This table gathers calculated values of the lattice parameter a and density for 6 crystals of the CsCl type that contain cadmium. All of them come from LDA calculations run in VASP.

```
crystal  a (Å)  density (g/cm³)
CdPd     3.185            11.25
CdAg     3.270            10.46
TmCd     3.638             9.71
ErCd     3.641             9.62
YCd      3.646             6.90
ScCd     3.441             6.41
```

Across the table, crystals with a higher density mostly have a smaller lattice parameter a, although the link is not strict. One exception is ErCd compared with ScCd. Although the density of ErCd is higher, at 9.62 g/cm³ against 6.41 g/cm³, its lattice parameter a of 3.641 Å is larger than the 3.441 Å of ScCd. Among all entries, CdPd shows the highest density and ScCd the lowest density, with values of 11.25 g/cm³ and 6.41 g/cm³ respectively.